I computed the band gap and effective electron mass of 7 crystals that contain silicon at the LDA level with GPAW 26.7.0, and the table below summarizes the values. The structures used here are those obtained from an earlier relaxation with PBE+D3(BJ). I derived the mean atomic mass from the chemical formula, not from the calculations.

```
crystal   structure  band gap (eV)  electron mass (mₑ)  mean atomic mass (u)
GeSiC2        P-6m2            1.2               0.363                    31
SiPCl          Ima2            1.3               0.678                    32
SiSnS4         P2/m            0.4               0.274                    46
Si3As2O9     P6_3/m            4.6               1.481                    27
SiGeCO2      C222_1            2.0               0.547                    29
SiS2         P2_1/c            2.7               0.539                    31
SiPBr          Ima2            0.8               0.473                    46
```

The effective electron mass and the band gap mostly rise together in this table: a larger effective electron mass usually goes with a larger band gap. For SiPCl and SiS2, the trend is reversed: SiPCl has the larger effective electron mass of the two (0.678 mₑ and 0.539 mₑ), but the band gap of SiPCl (1.3 eV) is smaller than that of SiS2 (2.7 eV).